**Fermi velocity and density of states near the Fermi level in crystals with the rock-salt structure, computed values**

For 11 crystals with the rock-salt structure, Fermi velocity and density of states near the Fermi level were computed using LDA in SIESTA, and the results are collected below. Geometries come from an earlier relaxation with PBEsol. Mean atomic masses come from the formulas, not from the calculations.

```
crystal,mean atomic mass (u),mean Fermi velocity (×10⁵ m/s),DOS within 0.2 eV of the Fermi level (states/eV per atom)
TiN,31,7.45,0.40
NiO,37,4.13,0.94
TaC,96,9.65,0.31
MnO,35,4.39,0.56
BP,21,10.81,0.38
CoO,37,1.55,2.01
VSe,65,2.00,1.61
FeO,36,3.01,0.67
NiSi,43,8.17,0.57
ZrN,53,10.57,0.32
InAs,95,8.52,0.57
```

In general, the Fermi velocity falls as the density of states near the Fermi level rises, with a few departures. Compare BP with TaC. The density of states near the Fermi level of BP is 0.38 states/eV per atom, that of TaC 0.31 states/eV per atom, and yet the Fermi velocity of BP (10.81 ×10⁵ m/s) is higher than that of TaC (9.65 ×10⁵ m/s). Here too the tendency breaks down. With 0.57 states/eV per atom, InAs has a higher density of states near the Fermi level than TiN (0.40 states/eV per atom). Its Fermi velocity of 8.52 ×10⁵ m/s is nonetheless higher than the 7.45 ×10⁵ m/s found for TiN. Averaged over the 4 crystals that contain oxygen, the Fermi velocity is 3.27 ×10⁵ m/s, against 8.17 ×10⁵ m/s for the rest.